**Calculated band gap, elastic constant C44, Debye temperature and Poisson's ratio of crystals of space group I-4**

This table holds calculated band gap, elastic constant C44, Debye temperature and Poisson's ratio for 20 crystals of space group I-4. The method is PBEsol, the unnamed program.

```
crystal     band gap (eV)  C44 (GPa)  elastic Debye temperature (K)  Poisson's ratio
ScBiO4              2.224       3.03                            133             0.27
AlAgSiTe4           0.925      26.44                            202             0.26
ZnAg2SiSe4          0.780      20.56                            208             0.37
Na2GaInS4           2.229      18.53                            214             0.35
GaCuHg2S4           0.000      34.19                            234             0.35
MgCdPb2P4           0.000      32.31                            234             0.31
AlAgSiSe4           1.837      29.63                            240             0.27
AlGaAg2S4           1.372      26.27                            270             0.37
GaAg2BS4            1.555      21.76                            280             0.38
ZnCu2SiSe4          0.654      41.92                            291             0.32
Al5Sb4As            1.149      39.31                            297             0.27
AlAg2BS4            2.008      23.07                            299             0.38
ZnCuAgGeS4          0.308      38.24                            302             0.34
Ga2CdO4             1.774      40.81                            310             0.35
LiPbBO4             1.410      39.77                            351             0.31
MgBeSi2As4          1.050      49.79                            379             0.27
Zn2SiGeP4           1.037      68.61                            459             0.25
BeSO4               6.999      33.65                            526             0.11
Al4SeC2S            1.359      90.26                            588             0.26
Al4GaN5             3.252     172.12                            823             0.26
```

Al4GaN5 has the highest elastic constant C44, 172.12 GPa, and ScBiO4 the lowest, 3.03 GPa. In most cases, the crystals with the higher Debye temperature also have the higher elastic constant C44. Compare AlAg2BS4 with GaCuHg2S4: Debye temperature 299 K against 234 K, elastic constant C44 23.07 GPa against 34.19 GPa. The Debye temperature of AlAg2BS4 is higher, and still its elastic constant C44 is lower.

With PBEsol, calculated band gaps tend to fall short of measured ones.